## Films that contain aluminium: minimum direct gap and electron affinity

The table lists the minimum direct gap and electron affinity of 18 films that contain aluminium, calculated with PBE+D4 in CP2K. Atomic positions and cell parameters were taken from earlier relaxations with PBE.

```
crystal            crystal structure                    film  minimum direct gap (eV)  electron affinity (eV)
Al2O3(10-11)                    R-3c                   6.0 Å                    4.789                    3.34
AlHO2(110)                      Pnma                   4.1 Å                    3.976                    2.60
LuAlO3(11-20)                    R3c                   5.2 Å                    3.326                    2.64
Al4GaP5(11-20)                   R3m                   3.9 Å                    2.299                    3.96
Al4InAs2P3(010)                   Cm                   4.0 Å                    2.200                    3.83
Al5As3P2(11-20)                  R3m                   4.0 Å                    2.187                    3.65
AlGaO3(001)                     C2/m                   5.6 Å                    1.961                    5.54
Al2InAs2P(100)                  Imm2                   8.2 Å                    1.647                    4.12
AlAs(110)                zinc blende                  16.2 Å                    1.631                    4.35
AlGa4P5(100)                    Imm2                   7.8 Å                    1.386                    4.19
Al4SbAs2P(11-20)                   –  8 Å, Sb at the surface                    1.251                    4.28
AlGa2As3(11-20)                 P3m1                  10.2 Å                    1.157                    4.06
AlN(110)                   rock salt                  10.1 Å                    1.087                    3.58
Al4SbAsP2(010)                    Cm                  10.1 Å                    0.910                    4.61
AlIn2N3(100)                  Cmc2_1                  15.4 Å                    0.796                    4.40
AlGaPN(11-20)                    R3m                   7.0 Å                    0.721                    4.13
AlGa3SbAs3(11-20)               P3m1                   6.2 Å                    0.640                    4.37
Al2CS(11-20)                    R-3m                   9.6 Å                    0.476                    4.62
```

With 4.789 eV, the minimum direct gap of Al2O3(10-11) is the largest in the set. With 0.476 eV, that of Al2CS(11-20) is the smallest. In general, the minimum direct gap is smaller where the electron affinity is larger. An exception is AlGaO3(001): its electron affinity is larger than that of AlGaPN(11-20) (5.54 eV against 4.13 eV), yet its minimum direct gap is larger (1.961 eV against 0.721 eV). Likewise, the electron affinity of Al2InAs2P(100) (4.12 eV) is larger than that of AlN(110) (3.58 eV), while the minimum direct gap of Al2InAs2P(100) (1.647 eV) is larger than that of AlN(110) (1.087 eV). For the 4 crystals that contain oxygen, the mean minimum direct gap is 3.513 eV. For the remaining crystals it is 1.313 eV.